## Calculated Poisson's ratio, mean nearest-neighbour distance and Young's modulus of crystals that contain palladium

The following table gives Poisson's ratio, mean nearest-neighbour distance and Young's modulus for 15 crystals that contain palladium. These are calculated values, obtained with UPET at the PET-OMat-S level.

| crystal | structure | Poisson's ratio | mean nearest-neighbour distance (Å) | Young's modulus (GPa) |
|---|---|---|---|---|
| Cu3Pd3Sn2 | R3m | 0.433 | 2.654 | 51.2 |
| VPd3Pt2Si3 | Pm | 0.376 | 2.462 | 128.7 |
| AlFe4Pd2Bi | R3m | 0.362 | 2.541 | 90.5 |
| CoPdB2 | I-4m2 | 0.357 | 1.989 | 200.0 |
| Ni3Pd2IrSi3 | Amm2 | 0.342 | 2.348 | 185.3 |
| Mn2NiPd | P4/mmm | 0.338 | 2.578 | 128.2 |
| VPd2PtSi4 | Pm | 0.332 | 2.467 | 151.9 |
| PdIrGe2 | P2_1/c | 0.318 | 2.488 | 159.8 |
| VPdPt | Fmm2 | 0.310 | 2.691 | 234.2 |
| CoNi2PdPt | Pm | 0.310 | 2.558 | 222.3 |
| Co6Pd2Si7Ge | Pm | 0.308 | 2.308 | 197.4 |
| MnFeNi9Pd | Amm2 | 0.297 | 2.487 | 221.5 |
| FeCoPd2 | Pmmm | 0.286 | 2.668 | 192.1 |
| Fe2Co3Pd3 | P4mm | 0.273 | 2.536 | 181.5 |
| MnFe2CoNi6Pd6 | I4mm | 0.256 | 2.543 | 184.8 |

- Of the crystals listed, VPdPt has the largest mean nearest-neighbour distance (2.691 Å) and CoPdB2 the smallest (1.989 Å).
- The Poisson's ratio and the mean nearest-neighbour distance do not appear to be related in any consistent way here.
- AlFe4Pd2Bi and CoPdB2 have nearly the same Poisson's ratio (0.362 and 0.357) but clearly different mean nearest-neighbour distances (2.541 Å and 1.989 Å).

These results say nothing about whether every crystal listed can be synthesised. Some are known only from calculation.